## Crystals of space group C2/m: calculated effective hole mass and minimum direct gap

Using VASP at the r2SCAN level, we calculated the effective hole mass and minimum direct gap of 10 crystals of space group C2/m. The results are tabulated below.

| crystal | hole mass (mₑ) | minimum direct gap (eV) |
|---|---|---|
| Y2Sc2GaN5 | 0.5 | 1.640 |
| ThTi2O6 | 1.3 | 3.707 |
| HfTiO4 | 3.3 | 3.829 |
| Sc2Si2O7 | 3.1 | 5.116 |
| SiGe2SnO8 | 1.4 | 2.687 |
| LiAsSe2 | 0.4 | 0.491 |
| Cs2GeSe3 | 1.7 | 2.138 |
| Mg4Te2SeS | 0.3 | 1.040 |
| LuYSi2O7 | 2.6 | 5.345 |
| HfTiPt2S8 | 0.6 | 0.892 |

There is a broad tendency for a larger minimum direct gap to go with a larger effective hole mass. For ThTi2O6 and Cs2GeSe3 the pattern is reversed: ThTi2O6 has the larger minimum direct gap (3.707 eV vs 2.138 eV) but the smaller effective hole mass (1.3 mₑ vs 1.7 mₑ). The largest effective hole mass in the table belongs to HfTiO4, at 3.3 mₑ, and the smallest to Mg4Te2SeS, at 0.3 mₑ.